Band gaps for a set of crystals of space group P-43m

We calculated the band gaps of 17 crystals of space group P-43m with PBE. The calculations used GPAW 26.7.0. The table gives the results. We used structures relaxed with PBEsol. The mean atomic mass comes from the chemical formula, not from the calculations.

```
crystal   band gap (eV)  mean atomic mass (u)
Be3HgS4           2.480                 44.48
Ni4N              0.000                 49.76
ScCoTe            0.000                 77.16
VCu3Se4           0.819                 69.68
AlB3As4           0.913                 44.89
Hg4Te3Se          0.000                158.02
Ti4GeC3           0.000                 37.52
Au4PF             0.547                139.64
Zr3HfS8           0.942                 59.05
B4SbP3            0.970                 32.24
MnInNiAu          0.000                106.36
NbCu3Se4          1.323                 74.93
SiSn3C4           1.680                 54.03
Al4As3P           1.369                 45.46
Ga4SbP3           0.448                 61.70
TaCu3Se4          1.579                 85.93
Si7C              0.000                 26.08
```

The band gap does not follow the mean atomic mass in any clear way here. Consider VCu3Se4 0.819 eV, NbCu3Se4 1.323 eV, TaCu3Se4 1.579 eV. Here one element is replaced by the next one down its group. Each step raises the band gap. With similar mean atomic masses of 44.48 u and 44.89 u, Be3HgS4 and AlB3As4 still differ in band gap, at 2.480 eV and 0.913 eV.